Crystals that contain mercury: density of states near the Fermi level and formation energy

In this section we turn to 9 crystals that contain mercury, whose density of states near the Fermi level and formation energy were calculated with PBEsol using Quantum ESPRESSO and are set out in the table below.

| crystal | structure | DOS within 0.2 eV of the Fermi level (states/eV per atom) | formation energy (eV/atom) |
|---|---|---|---|
| ZnHgTeS | R3m | 0.06 | -0.2602 |
| Hg2PF | R3m | 0.21 | -0.3630 |
| ZrHgSeO2 | P4/mmm | 0.30 | -1.6728 |
| HgS | P3_121 | 0.32 | -0.0687 |
| HgSn2Te2Se | P3m1 | 0.44 | -0.2331 |
| Hg2TeS | Pmmn | 0.44 | -0.0456 |
| Hg5Te3S2 | I4/mmm | 0.46 | -0.0305 |
| Hg2SeS | R-3m | 0.49 | -0.0802 |
| HgGeBi2 | P3m1 | 0.49 | 0.2799 |

A tendency can be seen between the two properties, in that a higher formation energy usually comes with a higher density of states near the Fermi level. The tendency does not hold everywhere. Compared with ZrHgSeO2, ZnHgTeS has the higher formation energy (-0.2602 eV/atom against -1.6728 eV/atom) but a density of states near the Fermi level that is lower, 0.06 states/eV per atom against 0.30 states/eV per atom.